The table lists the band gap, electron affinity and ionisation energy of 7 sheets that contain tungsten, calculated with PBE in CP2K. The crystal structures had been relaxed beforehand with rev-vdW-DF2.

```
crystal,form,band gap (eV),electron affinity (eV),ionisation energy (eV)
WO2F2,2 layers,2.0,6.80,8.826
WSe2,single layer,1.6,3.38,5.014
WO2,2 layers,1.2,5.08,6.308
WS2,4 layers,1.2,4.01,5.158
WMoTe4,single layer,1.1,3.57,4.681
WTe2,single layer,1.1,2.88,3.990
WBr2O2,2 layers,0.7,6.06,6.750
```

Where the ionisation energy is higher, the electron affinity is mostly larger too. Compare WSe2 with WMoTe4: the ionisation energy is 5.014 eV against 4.681 eV, so higher for WSe2, while the electron affinity of WSe2 is smaller, 3.38 eV against 3.57 eV. Averaged over the 3 crystals that contain oxygen, the electron affinity is 5.98 eV. The remaining crystals average 3.46 eV. Values of electron affinity range from 2.88 eV for WTe2 to 6.80 eV for WO2F2.